## Worked example with films that contain zinc and their ionisation energy, minimum direct gap and electron affinity

In this example we computed the ionisation energy, minimum direct gap and electron affinity of 8 films that contain zinc. Every calculation used HSE06@PBE and was run in GPAW. Before these calculations, the crystal structures had been relaxed with PBE.

| crystal | crystal structure | film | ionisation energy (eV) | minimum direct gap (eV) | electron affinity (eV) |
|---|---|---|---|---|---|
| HfZnSb2(11-20) | R3m | 4.5 Å | 5.3 | 1.3 | 4.1 |
| ZnGeP2(110) | I-42d | 7.8 Å | 5.8 | 1.8 | 4.4 |
| ZnCdTeSe(11-20) | R3m | 8.8 Å | 6.0 | 2.2 | 3.8 |
| ZnSiN2(11-20) | R3m | 7.7 Å | 6.5 | 2.5 | 4.0 |
| ZnTe(10-10) | wurtzite | 3.8 Å | 5.9 | 2.9 | 3.0 |
| ZnBeSe2(110) | I-42d | 5.8 Å | 6.6 | 3.2 | 3.5 |
| ZnO(001) | rock salt | 13.0 Å | 6.6 | 3.4 | 4.3 |
| MgZnO2(11-20) | R3m | 9.8 Å | 7.0 | 3.6 | 3.5 |

The ionisation energy and the minimum direct gap tended to move together. Crystals whose ionisation energy was higher mostly had a minimum direct gap that was larger. The trend breaks for ZnCdTeSe(11-20) and ZnTe(10-10). Although the ionisation energy of ZnCdTeSe(11-20) is higher (6.0 eV, compared with 5.9 eV for ZnTe(10-10)), the minimum direct gap of ZnCdTeSe(11-20) is smaller (2.2 eV, compared with 2.9 eV).